Results for point defects in crystals that contain gallium: density of states near the Fermi level, distance to the site's neighbours and change in volume per atom

Below are 7 point defects in crystals that contain gallium with their density of states near the Fermi level, distance to the site's neighbours and change in volume per atom, each calculated with PBE using SIESTA.

| crystal | crystal structure | defect | DOS within 0.4 eV of the Fermi level (states/eV per atom) | mean distance to neighbours (Å) | change in volume (%) |
|---|---|---|---|---|---|
| CaGa | Cmcm | 25% Sn | 0.5 | 2.8153 | 6.9 |
| Ga3Sb2As | P3m1 | Te-doped, cell of 24 atoms | 0.1 | 2.8167 | 3.4 |
| GaInSb2 | R3m | 6.25% Te | 0.1 | 2.9664 | 1.2 |
| Ga5Bi3P2 | Imm2 | 10% Si | 0.2 | 2.7262 | 0.6 |
| Li4Ga2PdPt | R3m | Ge-doped, cell of 32 atoms | 0.3 | 2.6180 | -0.1 |
| Ga3PN2 | P6_3mc | 8.33% C | 0.1 | 2.0151 | -0.2 |
| Ga3InSb2As2 | R3m | 12.5% N | 0.1 | 2.2289 | -3.1 |

At 2.9664 Å, the distance to the site's neighbours of GaInSb2 with 6.25% Te is the largest in the table. The smallest distance to the site's neighbours belongs to Ga3PN2 with 8.33% C, with 2.0151 Å. As a rule, the change in volume per atom is larger where the distance to the site's neighbours is larger, with some exceptions. One exception involves GaInSb2 with 6.25% Te and CaGa with 25% Sn. The distance to the site's neighbours of GaInSb2 with 6.25% Te (2.9664 Å) exceeds that of CaGa with 25% Sn (2.8153 Å), while its change in volume per atom (1.2 %) is smaller than that of CaGa with 25% Sn (6.9 %).